**Calculated mean nearest-neighbour distance and density for crystals that contain barium**

We calculate the mean nearest-neighbour distance and density of 14 crystals that contain barium with PET-OMAD-S, running UPET, and collect the results in this table. The mean atomic mass does not come from the calculations. It follows directly from the formula. These results describe crystals that may or may not be made in practice, and some of them exist only on paper.

```
crystal	structure	mean nearest-neighbour distance (Å)	mean atomic mass (u)	density (g/cm³)
Ba2SrHg3	P-3m1	3.452	161	8.1
BaPb3Se2S2	R-3m	3.035	123	7.1
BaPd5	P6/mmm	2.761	112	9.9
BaLiSb	P6_3/mmc	3.077	89	4.8
BaHfS3	Pnma	2.628	82	5.7
BaAgSF	P4/nmm	2.628	74	6.1
Ba2LaTaO6	Fm-3m	2.242	69	6.9
BaSi2	P6/mmm	2.734	64	4.4
BaMoS4	I4_1/a	2.350	60	3.7
BaLiLaTeO6	F-43m	2.158	51	6.4
BaCaSi4	C222_1	2.639	48	3.5
BaSrAl8	P4/nmm	2.806	44	3.3
Ba2SrCaTi4O12	I4/mmm	2.117	39	5.4
BaCaTi2O6	Amm2	2.017	37	5.1
```

BaCaTi2O6 shows the smallest mean nearest-neighbour distance (2.017 Å), while Ba2SrHg3 shows the largest (3.452 Å). In most cases, a crystal whose mean atomic mass is higher also has a larger mean nearest-neighbour distance. Ba2LaTaO6 breaks the pattern relative to BaSrAl8. Its mean atomic mass is higher (69 u against 44 u), while its mean nearest-neighbour distance is smaller (2.242 Å against 2.806 Å).